# Computed minimum optical phonon frequency, mean nearest-neighbour distance and formation energy of crystals that contain iron

For each of 10 crystals that contain iron, the table gives the minimum optical phonon frequency, mean nearest-neighbour distance and formation energy as calculated with MACE-MPA-0 in MACE 0.3.16.

```
crystal                min. optical phonon at Γ (cm⁻¹)  mean nearest-neighbour distance (Å)  formation energy (eV/atom)
MnFeB2 (Pmc2_1)                                  155.9                                1.944                       -0.46
TiFeSb (half-Heusler)                            105.0                                2.570                       -0.40
TiFePd6 (P4/mmm)                                  96.5                                2.769                       -0.38
FeMoSi2 (P2_1)                                   117.5                                2.341                       -0.36
AlFeNiRu (F-43m)                                 186.3                                2.554                       -0.30
FeNiPt2 (Pmmm)                                    82.0                                2.662                       -0.20
Fe3NiPdPt (Amm2)                                 103.7                                2.616                       -0.11
MnFe2Ni9 (Cmmm)                                  114.2                                2.490                       -0.10
MnFeNiPd (Pmmm)                                  147.4                                2.629                       -0.04
Ga2Fe3Ag3 (Pmmm)                                  68.1                                2.648                        0.14
```

In this set, AlFeNiRu has the highest minimum optical phonon frequency and Ga2Fe3Ag3 the lowest minimum optical phonon frequency, with values of 186.3 cm⁻¹ and 68.1 cm⁻¹. Crystals with a higher minimum optical phonon frequency mostly have a smaller mean nearest-neighbour distance. The tendency does not hold for TiFePd6 and Ga2Fe3Ag3. With 96.5 cm⁻¹ against 68.1 cm⁻¹, TiFePd6 has the higher minimum optical phonon frequency, but its mean nearest-neighbour distance, 2.769 Å, is larger than that of Ga2Fe3Ag3, 2.648 Å. For the crystals that contain manganese, 3 in all, the mean minimum optical phonon frequency comes to 139.2 cm⁻¹, against 108.4 cm⁻¹ for the remaining ones.